### Computed mean nearest-neighbour distance and surface energy of films that contain tin

Each row is one of 11 films that contain tin. The columns hold mean nearest-neighbour distance and surface energy. The values come from PET-OMAD-S calculations run in UPET.

```
crystal            crystal structure    film  mean nearest-neighbour distance (Å)  surface energy (J/m²)
TiRu2Sn(110)                 Heusler   4.4 Å                               2.4963                  2.000
SnGeSiC(11-20)                   R3m   5.6 Å                               2.0455                  1.230
CdPt2Sn(11-20)                 P-6m2   4.1 Å                               2.6257                  1.105
PtSn4(001)                      Ccce  13.1 Å                               2.6977                  0.774
CuAuSn2(10-10)                 P-3m1  11.0 Å                               2.6398                  0.760
CdSnAs2(110)                   I-42d   6.5 Å                               2.5995                  0.528
Mg3Sn(0001)                 P6_3/mmc   7.8 Å                               3.1065                  0.511
CdSn2As2(11-20)                 R-3m   4.0 Å                               2.6197                  0.495
SnPbTeS(11-20)                   R3m   6.6 Å                               2.7278                  0.489
YSn3(111)                 Cu3Au type   8.1 Å                               3.1739                  0.478
GeSn2Te2Se(11-20)               P3m1   8.5 Å                               2.7787                  0.283
```

- The mean nearest-neighbour distance ranges from 2.0455 Å for SnGeSiC(11-20) to 3.1739 Å for YSn3(111).
- The surface energies mostly run against the mean nearest-neighbour distances. A crystal with a larger mean nearest-neighbour distance usually has a lower surface energy.
- PtSn4(001) and CdSn2As2(11-20) run against this tendency. The mean nearest-neighbour distance of PtSn4(001) is larger, at 2.6977 Å against 2.6197 Å. Yet its surface energy is higher, at 0.774 J/m² against 0.495 J/m².
- CdPt2Sn(11-20) and CdSnAs2(110) likewise break the pattern. The mean nearest-neighbour distance is larger for CdPt2Sn(11-20) (2.6257 Å) than for CdSnAs2(110) (2.5995 Å). The surface energy of CdPt2Sn(11-20) (1.105 J/m²) is still higher than that of CdSnAs2(110) (0.528 J/m²).